Below are the mean nearest-neighbour distance and density of 11 crystals that contain selenium, as calculated using Stillinger-Weber in LAMMPS.

```
crystal         structure  mean nearest-neighbour distance (Å)  density (g/cm³)
Zn7HgSeS7              Pm                                 2.36             4.77
Zn2SeS              F-43m                                 2.39             4.68
ZnCdSeS                Cm                                 2.43             5.04
Zn10TeSe8S             Cm                                 2.44             5.20
Zn3CdTeSeS2          Pmm2                                 2.45             5.01
Zn8Te3Se3S2            Pm                                 2.45             5.17
Zn5Te2Se2S            R3m                                 2.47             5.22
Zn3Cd3Te2Se2S2         Pc                                 2.48             5.37
ZnHgSe2              P3m1                                 2.50             6.96
Cd6Se5S              P31m                                 2.58             5.61
Cd6Te2Se3S           P3m1                                 2.63             5.69
```

On the whole, crystals with a higher density also have a larger mean nearest-neighbour distance. Compare Zn10TeSe8S with Zn3CdTeSeS2: density 5.20 g/cm³ against 5.01 g/cm³, mean nearest-neighbour distance 2.44 Å against 2.45 Å. Here the higher density comes with a smaller mean nearest-neighbour distance, contrary to the tendency. Cd6Te2Se3S shows the largest mean nearest-neighbour distance in the table, at 2.63 Å, whilst Zn7HgSeS7 shows the smallest, at 2.36 Å. The calculations do not indicate which of these crystals can be made. Some have so far been described only on paper.